### Computed lattice parameter c, band gap and density across crystals with the rutile structure

Using Quantum ESPRESSO with rev-vdW-DF2, the lattice parameter c, band gap and density were calculated for 7 crystals with the rutile structure, and the table below gives the values. Unlike the other columns, the mean atomic mass is not calculated but follows directly from the formula.

```
crystal  c (Å)  band gap (eV)  density (g/cm³)  mean atomic mass (u)
Cs2S     5.521           0.74              3.1                  99.3
MgC2     4.946           2.54              2.1                  16.1
MgGe2    5.270           0.00              3.7                  56.5
Li2S     3.910           2.69              1.4                  15.3
GeF2     3.553           2.96              3.9                  36.9
Na2S     4.426           1.78              1.6                  26.0
MgSi2    5.379           0.00              1.8                  26.8
```

- Where the mean atomic mass is higher, the density is mostly higher too.
- For Cs2S and GeF2 the tendency does not hold. With 99.3 u, the mean atomic mass of Cs2S is higher than the 36.9 u of GeF2, yet its density, 3.1 g/cm³, is lower than 3.9 g/cm³.
- The lower density of Cs2S compared with GeF2, in spite of its heavier atoms, comes from the larger space each atom takes up. With a volume per atom of 53.40 Å³ against 15.82 Å³, the volume term outweighs the mass term.
- Among these crystals, the highest density belongs to GeF2 (3.9 g/cm³) and the lowest density to Li2S (1.4 g/cm³).
- Replacing one element by the next one down its group, as in MgC2 2.1 g/cm³, MgSi2 1.8 g/cm³, MgGe2 3.7 g/cm³, does not shift the density in one direction all the way.